### Outward shift of the neighbours and maximum shift of a host atom of aluminium vacancies in crystals that contain antimony

Here the outward shift of the neighbours and maximum shift of a host atom of 10 aluminium vacancies in crystals that contain antimony are shown. Each value was calculated in VASP, with PBEsol as the method.

```
crystal      crystal structure                                                                  defect  mean outward shift of neighbours (Å)  max. shift of a host atom (Å)
Al3Ga2Sb4P                 R3m                             Al vacancy (next to 4 Sb), cell of 29 atoms                                -0.398                          0.406
InAlSb2                  P-4m2                                            Al vacancy, cell of 31 atoms                                -0.370                          0.393
Al2GaSb3                  P3m1                              Al vacancy (site 3 of 4), cell of 35 atoms                                -0.368                          0.401
GaAlSb2                  P-4m2                                            Al vacancy, cell of 31 atoms                                -0.349                          0.360
AlGa3SbAs3                  Pm                                            Al vacancy, cell of 31 atoms                                -0.310                          0.726
Al5Sb2P3                 I-4m2                              Al vacancy (site 1 of 3), cell of 29 atoms                                -0.301                          0.536
Al10Sb5As4P                 P1                             Al vacancy (site 4 of 10), cell of 39 atoms                                -0.268                          0.428
AlSb                  wurtzite  Al vacancy, +0.8% biaxial strain in the (0001) plane, cell of 35 atoms                                -0.261                          0.359
Al2Ga3SbAs4                R3m                             Al vacancy (next to 4 As), cell of 29 atoms                                -0.225                          0.316
Al2SbAs                    R3m                    Al vacancy (next to 3 As and 1 Sb), cell of 27 atoms                                -0.223                          0.534
```

A clear link between outward shift of the neighbours and maximum shift of a host atom is not apparent in this set of crystals. The outward shift of the neighbours of the Al vacancy in Al2Ga3SbAs4 (-0.225 Å) is close to that of the Al vacancy in Al2SbAs (-0.223 Å). Their maximum shift of a host atom, however, differs clearly, with 0.316 Å for the Al vacancy in Al2Ga3SbAs4 against 0.534 Å for the Al vacancy in Al2SbAs.